Poisson's ratio and maximum atomic spin moment across crystals of space group Pmmm

For this table we took 9 crystals of space group Pmmm and ran PBEsol calculations in VASP to get their Poisson's ratio and maximum atomic spin moment.

| crystal | Poisson's ratio | max. spin moment of an atom (μB) |
|---|---|---|
| Co2AgIr | 0.28 | 1.456 |
| FeNi5 | 0.29 | 2.641 |
| FeCoPt2 | 0.30 | 2.918 |
| Co3Ni2Ru | 0.31 | 1.639 |
| Ni3Pd | 0.32 | 0.699 |
| Co3Ag | 0.32 | 1.680 |
| TiAlCoPt | 0.32 | 0.722 |
| TiTaCoRu | 0.34 | 1.202 |
| FePd3 | 0.34 | 3.126 |

Put side by side, Poisson's ratio and maximum atomic spin moment showed no clear relation for these crystals.